### Computed Debye temperature, mean nearest-neighbour distance and bulk modulus for crystals of space group Pmmm

For 11 crystals of space group Pmmm, we calculate the Debye temperature, mean nearest-neighbour distance and bulk modulus with PET-OMat-S, running the calculations in UPET 0.3.1, and collect the results in the table below.

| crystal | elastic Debye temperature (K) | mean nearest-neighbour distance (Å) | bulk modulus (GPa) |
|---|---|---|---|
| Fe2CoNi5 | 491.40 | 2.476 | 174.72 |
| Ti2V2PdSi3 | 452.25 | 2.579 | 156.42 |
| Co3Ni2IrRu2 | 451.31 | 2.542 | 212.69 |
| ErHfC4 | 403.77 | 1.899 | 166.17 |
| Co2NiPt | 393.95 | 2.465 | 180.20 |
| NbAlCoNi | 382.07 | 2.574 | 175.59 |
| Ti2ZnSn | 357.28 | 2.826 | 103.11 |
| MnNiPdPt | 337.06 | 2.678 | 154.75 |
| Ti2AlSb | 327.33 | 2.831 | 103.61 |
| TiIrSi2 | 273.22 | 2.652 | 175.94 |
| Ta3Nb3W2 | 197.22 | 2.828 | 202.39 |

Between ErHfC4, at 1.899 Å, and Ti2AlSb, at 2.831 Å, lie the mean nearest-neighbour distances of all the other crystals. Crystals with a larger mean nearest-neighbour distance mostly have a lower Debye temperature. Compare Ti2V2PdSi3 with Co2NiPt. The mean nearest-neighbour distance is larger for Ti2V2PdSi3, 2.579 Å against 2.465 Å, and still the Debye temperature of Ti2V2PdSi3 is higher: 452.25 K against 393.95 K. Ti2AlSb and Ta3Nb3W2 have nearly the same mean nearest-neighbour distance, 2.831 Å and 2.828 Å, but clearly different Debye temperatures, 327.33 K and 197.22 K.